# Calculated density of states near the Fermi level, work function, mean nearest-neighbour distance and surface energy of films with (001) faces that contain silicon

The values in this table are calculated density of states near the Fermi level, work function, mean nearest-neighbour distance and surface energy for 12 films with (001) faces that contain silicon, obtained with PBEsol as implemented in GPAW.

```json
[
  {"crystal": "Si2C(001)", "crystal structure": "Fd-3m", "film": "10.1 Å", "DOS within 0.2 eV of the Fermi level (states/eV per atom)": 0.36, "work function (eV)": 4.05, "mean nearest-neighbour distance (Å)": 2.006, "surface energy (J/m²)": 0.970},
  {"crystal": "TiSi2(001)", "crystal structure": "Cmcm", "film": "10.7 Å", "DOS within 0.2 eV of the Fermi level (states/eV per atom)": 0.32, "work function (eV)": 4.47, "mean nearest-neighbour distance (Å)": 2.466, "surface energy (J/m²)": 1.802},
  {"crystal": "MoSi(001)", "crystal structure": "P2_13", "film": "9.7 Å", "DOS within 0.2 eV of the Fermi level (states/eV per atom)": 0.72, "work function (eV)": 4.18, "mean nearest-neighbour distance (Å)": 2.486, "surface energy (J/m²)": 2.469},
  {"crystal": "ZrTiSi4(001)", "crystal structure": "P2/c", "film": "8.5 Å", "DOS within 0.2 eV of the Fermi level (states/eV per atom)": 0.56, "work function (eV)": 4.06, "mean nearest-neighbour distance (Å)": 2.520, "surface energy (J/m²)": 2.252},
  {"crystal": "TiSiGe(001)", "crystal structure": "P2/c", "film": "8.6 Å", "DOS within 0.2 eV of the Fermi level (states/eV per atom)": 0.70, "work function (eV)": 3.95, "mean nearest-neighbour distance (Å)": 2.526, "surface energy (J/m²)": 1.911},
  {"crystal": "ZrSi2(001)", "crystal structure": "Cmcm", "film": "11.0 Å", "DOS within 0.2 eV of the Fermi level (states/eV per atom)": 0.29, "work function (eV)": 4.30, "mean nearest-neighbour distance (Å)": 2.527, "surface energy (J/m²)": 1.712},
  {"crystal": "TaW3Si8(001)", "crystal structure": "C2/m", "film": "7.9 Å", "DOS within 0.2 eV of the Fermi level (states/eV per atom)": 0.52, "work function (eV)": 4.36, "mean nearest-neighbour distance (Å)": 2.537, "surface energy (J/m²)": 2.564},
  {"crystal": "NbW2Si6(001)", "crystal structure": "Fmmm", "film": "6.8 Å", "DOS within 0.2 eV of the Fermi level (states/eV per atom)": 0.64, "work function (eV)": 4.53, "mean nearest-neighbour distance (Å)": 2.554, "surface energy (J/m²)": 2.496},
  {"crystal": "ScSi(001)", "crystal structure": "Cmcm", "film": "12.7 Å", "DOS within 0.2 eV of the Fermi level (states/eV per atom)": 0.66, "work function (eV)": 3.74, "mean nearest-neighbour distance (Å)": 2.567, "surface energy (J/m²)": 1.618},
  {"crystal": "SrPtSi(001)", "crystal structure": "P2_13", "film": "9.7 Å", "DOS within 0.2 eV of the Fermi level (states/eV per atom)": 0.53, "work function (eV)": 3.42, "mean nearest-neighbour distance (Å)": 2.569, "surface energy (J/m²)": 1.292},
  {"crystal": "WSi2(001)", "crystal structure": "I4/mmm", "film": "15.6 Å", "DOS within 0.2 eV of the Fermi level (states/eV per atom)": 0.36, "work function (eV)": 4.49, "mean nearest-neighbour distance (Å)": 2.569, "surface energy (J/m²)": 2.812},
  {"crystal": "Ta3Si2Ge4(001)", "crystal structure": "C222", "film": "13.3 Å", "DOS within 0.2 eV of the Fermi level (states/eV per atom)": 0.66, "work function (eV)": 4.39, "mean nearest-neighbour distance (Å)": 2.613, "surface energy (J/m²)": 2.004}
]
```

Sorting the crystals by surface energy reveals no clear pattern in the mean nearest-neighbour distance.